Calculations with PET-OMat-S in UPET 0.3.1 were made for 9 point defects in crystals that contain germanium, and the defect formation energy and outward shift of the neighbours obtained from them are listed below.

| crystal | crystal structure | defect | defect formation energy (eV) | mean outward shift of neighbours (Å) |
|---|---|---|---|---|
| Si3Ge6SnPb2 | P31m | Pb vacancy, cell of 35 atoms | 0.927 | −0.6 |
| Cd2SiGeAs4 | I-4 | Ge vacancy, cell of 31 atoms | 2.534 | −0.6 |
| Si6GeSn | R3m | Sn vacancy, cell of 31 atoms | 2.917 | −0.4 |
| Si4Ge3C | Cm | Si vacancy (site 1 of 4), cell of 31 atoms | 1.364 | −0.2 |
| Si15Ge | Amm2 | Si vacancy (site 4 of 8), cell of 31 atoms | 3.557 | −0.1 |
| Si9Ge | R3m | Si-on-Ge antisite, cell of 40 atoms | −0.085 | 0.0 |
| HfGeO4 | I4_1/a | Ge-on-Hf antisite, cell of 24 atoms | 8.072 | 0.0 |
| NiPdGe | Pmn2_1 | Ge-on-Pd antisite (site 1 of 2), cell of 24 atoms | 1.752 | 0.0 |
| Si4GeSn3 | R3m | Sn-on-Si antisite (site 4 of 4), cell of 32 atoms | 0.202 | 0.1 |

Of all the crystals listed, the Ge-on-Hf antisite in HfGeO4 had the highest defect formation energy and the Si-on-Ge antisite in Si9Ge the lowest. The outward shift of the neighbours and the defect formation energy did not show any clear connection here. All defects were treated as neutral. Their energies were given for atoms exchanged with the pure elements.